Calculated densities of states near the Fermi level for crystals that contain silicon

The table lists densities of states near the Fermi level for 9 crystals that contain silicon, calculated at the LAK level with VASP 6.6.1. The geometries were relaxed with PBE prior to these calculations. The mean atomic mass needs no calculation of the crystal and is derived from the formula alone.

| crystal | structure | DOS within 0.2 eV of the Fermi level (states/eV per atom) | mean atomic mass (u) |
|---|---|---|---|
| Ir2Si3 | P-3m1 | 0.20 | 94 |
| Pd4Si3Ge | R3 | 0.28 | 73 |
| BaGaNi2Si | I4mm | 0.48 | 71 |
| Si3Ge2PbC2 | Cm | 0.26 | 58 |
| TiNbSi2Ge2 | F222 | 0.26 | 57 |
| Si3Ge2SnC2 | Cm | 0.21 | 47 |
| ZrTiSi4 | Amm2 | 0.20 | 42 |
| Si3C | R-3m | 0.15 | 24 |
| SiC | Pmma | 0.18 | 20 |

Where the density of states near the Fermi level is higher, the mean atomic mass is mostly higher too. The tendency does not hold for Si3Ge2PbC2 and Ir2Si3. With a higher density of states near the Fermi level (0.26 states/eV per atom against 0.20 states/eV per atom), Si3Ge2PbC2 still has a lower mean atomic mass (58 u against 94 u). The densities of states near the Fermi level span 0.15 states/eV per atom (Si3C) to 0.48 states/eV per atom (BaGaNi2Si). Averaged over the 4 crystals that contain carbon, the density of states near the Fermi level is 0.20 states/eV per atom, compared with 0.28 states/eV per atom for the rest.